### Crystals of space group P-43m that contain germanium: calculated linear thermal expansion coefficient at 300 K and Grüneisen parameter

For 10 crystals of space group P-43m that contain germanium, the linear thermal expansion coefficient at 300 K and Grüneisen parameter given below were obtained from PBEsol calculations performed with VASP.

| crystal | linear thermal expansion at 300 K (×10⁻⁶/K) | Grüneisen parameter at 300 K |
|---|---|---|
| Si3GeC4 | 3 | 0.75 |
| Si7Ge | 3 | 0.46 |
| Si4Ge3C | 4 | 0.58 |
| Ge5C3 | 5 | 0.91 |
| SiGe7 | 6 | 0.74 |
| Ti4NiPt3Ge4 | 7 | 1.57 |
| Hf4Ni4Ge3Sn | 8 | 1.54 |
| Ni4Si5Ge3 | 11 | 1.73 |
| Li4Al4SiGe3 | 13 | 1.16 |
| CaMg7Ge4 | 16 | 1.37 |

The Grüneisen parameter is largest for Ni4Si5Ge3 (1.73) and smallest for Si7Ge (0.46). There is a tendency for the linear thermal expansion coefficient at 300 K to increase along with the Grüneisen parameter: crystals with a larger Grüneisen parameter mostly have a larger linear thermal expansion coefficient at 300 K. Not all crystals follow this pattern. The Grüneisen parameter is larger for Ti4NiPt3Ge4 (1.57) than for Li4Al4SiGe3 (1.16), whereas the linear thermal expansion coefficient at 300 K of Ti4NiPt3Ge4 (7 ×10⁻⁶/K) is smaller than that of Li4Al4SiGe3 (13 ×10⁻⁶/K). The 3 crystals that contain nickel have a mean Grüneisen parameter of 1.61, compared with 0.85 for the remainder.